**Point defects in crystals that contain nickel, with calculated maximum atomic spin moment and density of states near the Fermi level**

For 9 point defects in crystals that contain nickel we calculated the maximum atomic spin moment and density of states near the Fermi level with LDA, using GPAW, and collected the results in the table below. The crystal structures were relaxed beforehand with a different method, PBEsol.

```
crystal   crystal structure                                            defect  max. spin moment of an atom (μB)  DOS within 0.4 eV of the Fermi level (states/eV per atom)
ZnAl4Ni                I422                        Mn-doped, cell of 24 atoms                              0.00                                                        0.4
MnNi2Sn             Heusler                                            25% In                              3.27                                                        0.7
Cr3NiSb4              P-3m1                                            25% As                              2.31                                                        0.8
MnFe2Ni9             P4/mmm                                          11.1% Li                              3.03                                                        0.9
AlNi3            Cu3Au type                                            25% Ge                              0.00                                                        1.0
Co2Ni3Pd               P3m1  16.7% Zn, −3% biaxial strain in the (0001) plane                              1.68                                                        1.2
CoNiPd                P-3m1                                            25% Zn                              1.78                                                        1.2
NiCu                   R-3m                                            25% Au                              0.13                                                        1.3
FeNi5Pt2             P4/mmm                                            20% Pd                              2.78                                                        1.3
```

The density of states near the Fermi level and the maximum atomic spin moment do not follow each other in any clear way here.